## Density of states near the Fermi level, transverse speed of sound, bulk modulus and shear modulus in a set of crystals of two elements

The table lists the density of states near the Fermi level, transverse speed of sound, bulk modulus and shear modulus of 17 crystals of two elements, calculated with PBEsol in the unnamed code.

| crystal | structure | DOS within 0.2 eV of the Fermi level (states/eV per atom) | transverse speed of sound (km/s) | bulk modulus (GPa) | shear modulus (GPa) |
|---|---|---|---|---|---|
| AgSn3 | P-6m2 | 0.454 | 1.1 | 61.34 | 9 |
| AlI | NiAs type | 0.163 | 1.4 | 11.77 | 8 |
| Ag3Pt | Cu3Au type | 0.338 | 1.7 | 153.24 | 41 |
| LaIn | CsCl type | 0.595 | 1.8 | 54.09 | 22 |
| VAu2 | Immm | 1.090 | 1.8 | 171.30 | 49 |
| TaNb6 | I4/mmm | 1.499 | 1.8 | 185.59 | 33 |
| ThSn3 | Cu3Au type | 0.752 | 2.0 | 78.77 | 37 |
| Cu3W4 | P6/mmm | 0.816 | 2.0 | 270.07 | 66 |
| TiNb2 | CdI2 type | 1.428 | 2.3 | 159.07 | 39 |
| LaAl | CsCl type | 0.451 | 2.5 | 54.69 | 33 |
| V8Au | I4/mmm | 0.988 | 2.9 | 202.39 | 70 |
| Ti3Cu2 | I4/mmm | 1.071 | 3.0 | 136.71 | 57 |
| Al3Rh5 | Cmmm | 0.637 | 3.0 | 223.20 | 86 |
| AlFe7 | I4/mmm | 1.082 | 3.5 | 166.12 | 96 |
| NiSi | Pnma | 0.257 | 3.7 | 185.44 | 85 |
| RhRu3 | Cu3Au type | 0.947 | 4.2 | 332.37 | 220 |
| WSi2 | I4/mmm | 0.084 | 4.5 | 232.69 | 201 |

The bulk modulus does not follow the density of states near the Fermi level in any clear way for these crystals. TaNb6 has the highest density of states near the Fermi level in the table, 1.499 states/eV per atom, and WSi2 has the lowest, 0.084 states/eV per atom.